## Mean nearest-neighbour distance and net spin moment per atom of crystals of 5 elements

The mean nearest-neighbour distance and net spin moment per atom shown below for 8 crystals of 5 elements were calculated with PBEsol, with every run done in VASP.

<table>
<tr><th>crystal</th><th>structure</th><th>mean nearest-neighbour distance (Å)</th><th>net moment per atom (μB)</th></tr>
<tr><td>ZrHfNbMoO8</td><td>P2</td><td>2.02</td><td>0.24</td></tr>
<tr><td>SrCaScIrO6</td><td>F-43m</td><td>2.12</td><td>0.00</td></tr>
<tr><td>Mn2Fe2Co10NiPd</td><td>I4/mmm</td><td>2.44</td><td>1.34</td></tr>
<tr><td>Mn6Ga2Fe6AsP</td><td>I-42m</td><td>2.49</td><td>1.47</td></tr>
<tr><td>MnFe3CoNiPt2</td><td>Amm2</td><td>2.53</td><td>1.80</td></tr>
<tr><td>KEuHfNbO6</td><td>F-43m</td><td>2.16</td><td>0.69</td></tr>
<tr><td>ZrTiWMoO8</td><td>Pm</td><td>1.98</td><td>0.14</td></tr>
<tr><td>SrNiWPbO6</td><td>F-43m</td><td>2.10</td><td>0.20</td></tr>
</table>

The largest net spin moment per atom in the table, 1.80 μB, is found for MnFe3CoNiPt2. At the other end, SrCaScIrO6 has the smallest net spin moment per atom, 0.00 μB. Sorting the table by net spin moment per atom shows the mean nearest-neighbour distance mostly increasing along with it. The rule does not hold for every pair. Although ZrHfNbMoO8 has the larger net spin moment per atom (0.24 μB, compared with 0.00 μB for SrCaScIrO6), its mean nearest-neighbour distance of 2.02 Å is smaller than the 2.12 Å of SrCaScIrO6.